The table below lists the ionisation energy, electron affinity and minimum direct gap of 6 films that contain tin, all calculated with optB88-vdW in VASP. The geometries were taken from an earlier relaxation with PBE.

| crystal | crystal structure | film | ionisation energy (eV) | electron affinity (eV) | minimum direct gap (eV) |
|---|---|---|---|---|---|
| GeSnSe2(11-20) | R3m | 6.2 Å | 4.9 | 4.33 | 1.0 |
| SnPbTe3(11-20) | R3m | 6.5 Å | 5.0 | 4.66 | 0.5 |
| SnPbSeS(11-20) | R3m | 6.4 Å | 4.6 | 4.18 | 0.9 |
| SnPb2Te2Se(10-10) | P-3m1 | 15.7 Å | 4.6 | 4.17 | 0.5 |
| GeSnTeSe(11-20) | R3m | 6.3 Å | 5.0 | 4.41 | 0.9 |
| SnC(110) | zinc blende | 9.0 Å, H-capped | 4.8 | 3.13 | 1.7 |

Of all the crystals in the table, SnPbTe3(11-20) has the largest electron affinity at 4.66 eV, while SnC(110) has the smallest at 3.13 eV. As a rule of thumb for this table, a higher ionisation energy goes along with a larger electron affinity, though not in every case. The tendency does not hold for SnC(110) and SnPbSeS(11-20). Although the ionisation energy of SnC(110) is higher (4.8 eV against 4.6 eV), its electron affinity is smaller than that of SnPbSeS(11-20) (3.13 eV against 4.18 eV). Averaged over the 3 crystals that contain tellurium, the electron affinity is 4.41 eV, compared with 3.88 eV for the rest.